### Density, formation energy and mean nearest-neighbour distance in crystals that contain tungsten

Calculations with r2SCAN in the unnamed plane-wave code provide the density, formation energy and mean nearest-neighbour distance of the 11 crystals that contain tungsten compiled below.

| crystal | structure | density (g/cm³) | formation energy (eV/atom) | mean nearest-neighbour distance (Å) |
|---|---|---|---|---|
| Au3W5 | Im-3m | 19.17 | 0.708 | 2.77 |
| W3N | P6_322 | 17.76 | -0.035 | 2.09 |
| W3Si | P4_2/nbc | 16.10 | -0.046 | 2.52 |
| Pd2W | I4/mmm | 14.57 | 0.122 | 2.71 |
| TaWMoN3 | P3m1 | 13.43 | -0.613 | 2.18 |
| TiWCN | P4/mmm | 10.71 | -0.666 | 2.14 |
| LaWO4 | Cmmm | 7.41 | -2.686 | 2.03 |
| HfWO5 | Pmn2_1 | 7.37 | -2.812 | 1.88 |
| WMoO5 | Amm2 | 6.52 | -2.143 | 1.89 |
| AlWS4 | Cmmm | 4.93 | -0.690 | 2.35 |
| CaWS4 | I4_1/a | 3.99 | -1.091 | 2.32 |

For the majority of entries, a higher formation energy is accompanied by a higher density. The tendency does not hold for AlWS4 relative to LaWO4: with -0.690 eV/atom against -2.686 eV/atom, AlWS4 has the higher formation energy, but its density of 4.93 g/cm³ is lower than that of LaWO4, 7.41 g/cm³.

The 3 crystals that contain oxygen have a mean density of 7.10 g/cm³, the others one of 12.58 g/cm³. Au3W5 has the highest density in the table (19.17 g/cm³), and CaWS4 the lowest density (3.99 g/cm³).